**A table of films with (11-20) faces with their ionisation energy and minimum direct gap**

We calculated the ionisation energy and minimum direct gap for 6 films with (11-20) faces with WC in GPAW 26.7.0. The results are given in the table. The structures used here had first been relaxed with a different method, LDA.

| crystal | crystal structure | film | ionisation energy (eV) | minimum direct gap (eV) |
|---|---|---|---|---|
| B3SbAsP(11-20) | P3m1 | 3.4 Å | 5.25 | 1.421 |
| Zn2AsBr(11-20) | R3m | 6.1 Å | 5.38 | 1.502 |
| ZnSiAsP(11-20) | R3m | 7.7 Å | 5.19 | 0.847 |
| Zn2TeSe(11-20) | P3m1 | 4.1 Å | 5.76 | 2.810 |
| Si2Ge3Sn(11-20) | P3m1 | 8.0 Å, H-capped | 4.40 | 1.177 |
| AlInAsP(11-20) | R3m | 4.1 Å | 5.46 | 2.068 |

As a rule, though not without exceptions, the crystals with the higher ionisation energy were also those with the larger minimum direct gap. One exception was ZnSiAsP(11-20). Its ionisation energy of 5.19 eV was higher than the 4.40 eV of Si2Ge3Sn(11-20), but its minimum direct gap of 0.847 eV was smaller than the 1.177 eV of Si2Ge3Sn(11-20). In this set, the ionisation energy ranged from 4.40 eV for Si2Ge3Sn(11-20) to 5.76 eV for Zn2TeSe(11-20).